# Band gap, density and formation energy of crystals that contain oxygen

The 12 crystals that contain oxygen in this table are compared by band gap, density and formation energy. The calculations used r2SCAN+D4 and were run in the unnamed plane-wave code.

```
crystal            band gap (eV)  density (g/cm³)  formation energy (eV/atom)
AlGaO3 (R-3)                 5.1            5.346                       -2.74
Na2Al3AgO6 (C2/m)            2.9            4.691                       -2.55
KNa2AgO2 (I4mm)              2.2            3.459                       -1.11
Th2CeO6 (Immm)               2.2            9.123                       -4.08
GaInCdO4 (Imma)              1.7            6.850                       -1.81
KBiO2 (P4mm)                 1.3            6.675                       -1.31
Zn2AlAgSO3 (Cm)              1.0            5.248                       -1.60
GaCuSiO4 (Cc)                0.9            4.804                       -1.99
H3Se2C4NO (P-1)              0.9            2.738                       -0.10
InCuO2 (P6_3/mmc)            0.7            6.441                       -1.35
AgBiO3 (R-3)                 0.0            8.352                       -0.70
InAg3O2 (Cmme)               0.0            7.246                       -0.25
```

The mean band gap is 3.0 eV for the 3 crystals that contain aluminium and 1.1 eV for all others. As a rule, a larger band gap goes with a lower formation energy, though not in every case. The tendency does not hold for KNa2AgO2 and GaCuSiO4. The band gap of KNa2AgO2, 2.2 eV, is larger than that of GaCuSiO4, 0.9 eV, but its formation energy, -1.11 eV/atom, is higher than the -1.99 eV/atom of GaCuSiO4.